Calculated maximum atomic spin moment, degree of spin polarisation near the Fermi level and density of states near the Fermi level of crystals that contain platinum

Calculations with r2SCAN in the unnamed code gave the maximum atomic spin moment, degree of spin polarisation near the Fermi level and density of states near the Fermi level of 9 crystals that contain platinum, which are collected in the table below.

| crystal | max. spin moment of an atom (μB) | degree of spin polarisation (%) | DOS within 0.2 eV of the Fermi level (states/eV per atom) |
|---|---|---|---|
| FeNi4Pd2Pt (P4mm) | 3.261 | 68 | 0.9 |
| MnGaPt2 (Heusler) | 4.028 | 18 | 0.4 |
| MnPtSn (half-Heusler) | 4.083 | 23 | 0.5 |
| Fe2Co3Ni2Pt (Pmmm) | 3.089 | 54 | 0.6 |
| Mn3AlPt4 (Im-3m) | 4.099 | 16 | 0.5 |
| Fe2PtSi (F-43m) | 3.065 | 10 | 0.4 |
| CoPt (WC type) | 2.146 | 64 | 0.9 |
| Mn2Pt3Ir3B2 (P4mm) | 4.437 | 10 | 0.4 |
| MnCo5Pt2 (I4/mmm) | 3.736 | 47 | 0.5 |

On the whole, where the density of states near the Fermi level was higher, the degree of spin polarisation near the Fermi level was higher too. This tendency did not hold for Mn3AlPt4 and MnGaPt2. Although Mn3AlPt4 had the higher density of states near the Fermi level (0.5 states/eV per atom against 0.4 states/eV per atom), its degree of spin polarisation near the Fermi level of 16 % was lower than the 18 % of MnGaPt2. For the 3 crystals in the table that contain cobalt, the degree of spin polarisation near the Fermi level averaged 55 %. The remaining crystals averaged 24 %.